For 12 crystals of space group I-42d, the band gaps were calculated with LDA in VASP, and the results are collected in the table. The calculations start from structures that had already been relaxed with r2SCAN. The mean atomic mass requires no calculation beyond the formula, so it is not a computed result.

| crystal | band gap (eV) | mean atomic mass (u) |
|---|---|---|
| SiO2 | 5.71 | 20.03 |
| CaSiP2 | 1.19 | 32.53 |
| Ge2SiN4 | 2.69 | 32.77 |
| CuSiP2 | 0.00 | 38.39 |
| CdSiP2 | 1.24 | 50.61 |
| AgAsN2 | 0.47 | 52.70 |
| LiGaSe2 | 2.00 | 58.65 |
| CdGeAs2 | 0.00 | 83.72 |
| InCuSe2 | 0.00 | 84.08 |
| YCuTe2 | 1.11 | 101.91 |
| InCuTe2 | 0.00 | 108.39 |
| TlCuTe2 | 0.00 | 130.78 |

A mean band gap of 0.22 eV is found for the 5 crystals that contain copper, against 1.90 eV for all other entries. On the whole, the crystals whose mean atomic mass is higher are those whose band gap is smaller. YCuTe2 and CuSiP2 go against this tendency. The mean atomic mass of YCuTe2 is higher (101.91 u against 38.39 u), while its band gap is larger: 1.11 eV against 0.00 eV. LDA usually underestimates band gaps compared with measurements.